**Maximum gap near the Fermi level and maximum atomic spin moment of indium vacancies**

Below are 13 indium vacancies. For each, maximum gap near the Fermi level and maximum atomic spin moment were calculated with HSE06, using VASP. Before these calculations, the structures had been relaxed with PBEsol.

```
crystal    crystal structure                                                                   defect  max. gap near the Fermi level (eV)  max. spin moment of an atom (μB)
InS                        –                                      In vacancy, sheet, cell of 35 atoms                                2.05                              0.05
GaInP2                  P3m1                                             In vacancy, cell of 35 atoms                                0.90                              0.12
In5As2P3                 R3m                               In vacancy (site 3 of 5), cell of 29 atoms                                0.41                              0.14
AlGaIn2O6              P-6m2                                             In vacancy, cell of 29 atoms                                2.52                              0.35
ScInN2                  P2/m                               In vacancy (site 1 of 2), cell of 23 atoms                                1.65                              0.39
AlInCdO4                  Cm  In vacancy, −1.6% biaxial strain in the (11-20) plane, cell of 27 atoms                                1.56                              0.49
ZnIn4CdO8              F-43m                                             In vacancy, cell of 27 atoms                                0.88                              0.50
Ga2InN3               P6_3mc                                             In vacancy, cell of 35 atoms                                0.61                              0.53
GaIn2N3                 P3m1                               In vacancy (site 1 of 4), cell of 35 atoms                                0.76                              0.53
AlIn5N6                   R3                               In vacancy (site 1 of 3), cell of 23 atoms                                0.52                              0.54
Ga2In3N5                 R3m                               In vacancy (site 3 of 3), cell of 29 atoms                                0.27                              0.55
GaInN2                  P3m1                               In vacancy (site 2 of 2), cell of 31 atoms                                0.75                              0.56
Al3In5N8                  Cm                               In vacancy (site 3 of 5), cell of 31 atoms                                0.36                              0.58
```

The maximum gap near the Fermi level is largest for the In vacancy in AlGaIn2O6 (2.52 eV) and smallest for the In vacancy in Ga2In3N5 (0.27 eV). Sorted by maximum atomic spin moment, the crystals show a mostly falling maximum gap near the Fermi level. A crystal with a larger maximum atomic spin moment usually has a smaller maximum gap near the Fermi level. The In vacancy in ZnIn4CdO8 and the In vacancy in In5As2P3 break the trend. The maximum atomic spin moment is larger for the In vacancy in ZnIn4CdO8 (0.50 μB) than for the In vacancy in In5As2P3 (0.14 μB). The maximum gap near the Fermi level is larger for the In vacancy in ZnIn4CdO8 (0.88 eV) than for the In vacancy in In5As2P3 (0.41 eV).